For 7 crystals that contain potassium, the table gives the volume per atom and shear modulus. These values come from calculations with r2SCAN+D4, carried out in VASP 6.6.1.

```
crystal     structure  volume per atom (Å³)  shear modulus (GPa)
KCdSb          P4/nmm                31.674                   14
K4SeS            R-3m                35.481                    9
K4ICl3          Pm-3m                34.713                    9
K2IBr          P4/mmm                34.955                    8
CsKS     half-Heusler                39.930                    5
CsKSe    half-Heusler                44.364                    5
CsKTe    half-Heusler                53.163                    4
```

As a rule, though not a strict one, the crystals with a larger volume per atom are those with a lower shear modulus. One exception is K4SeS compared with K2IBr. Although the volume per atom of K4SeS is larger, at 35.481 Å³ against 34.955 Å³, its shear modulus of 9 GPa is higher than the 8 GPa of K2IBr.

Of all the crystals listed, KCdSb has the highest shear modulus (14 GPa) and CsKTe the lowest (4 GPa). Averaged over the 3 crystals that contain caesium, the shear modulus comes to 5 GPa. For the remaining crystals the mean is 10 GPa.